## Computed density of states near the Fermi level and Fermi velocity for crystals with the Heusler structure that contain copper

Calculations with LDA in Elk supply the density of states near the Fermi level and Fermi velocity of 8 crystals with the Heusler structure that contain copper, which the following table sets side by side. A prior relaxation with PBEsol fixes the crystal structures used here. Unlike the other columns, the mean atomic mass needs no calculation beyond the formula itself.

```
crystal  DOS within 0.2 eV of the Fermi level (states/eV per atom)  mean atomic mass (u)  mean Fermi velocity (×10⁵ m/s)
ScInCu2                                                       0.37                  71.7                             6.0
TiInCu2                                                       0.48                  72.4                             4.4
ZrZnCu2                                                       0.33                  70.9                             5.6
Ga2CuIr                                                       0.41                  98.8                             7.7
Al2NiCu                                                       0.22                  44.1                            10.4
MgZnCu2                                                       0.26                  54.2                            12.3
LiAl2Cu                                                       0.22                  31.1                             8.9
YInCu2                                                        0.35                  82.7                             6.6
```

Crystals with a higher density of states near the Fermi level mostly have a lower Fermi velocity. The trend does not hold for Ga2CuIr and ZrZnCu2. The density of states near the Fermi level of Ga2CuIr (0.41 states/eV per atom) exceeds that of ZrZnCu2 (0.33 states/eV per atom), while the Fermi velocity of Ga2CuIr (7.7 ×10⁵ m/s) is higher than the 5.6 ×10⁵ m/s of ZrZnCu2. MgZnCu2 has the highest Fermi velocity in the table, 12.3 ×10⁵ m/s, while TiInCu2 has the lowest, 4.4 ×10⁵ m/s.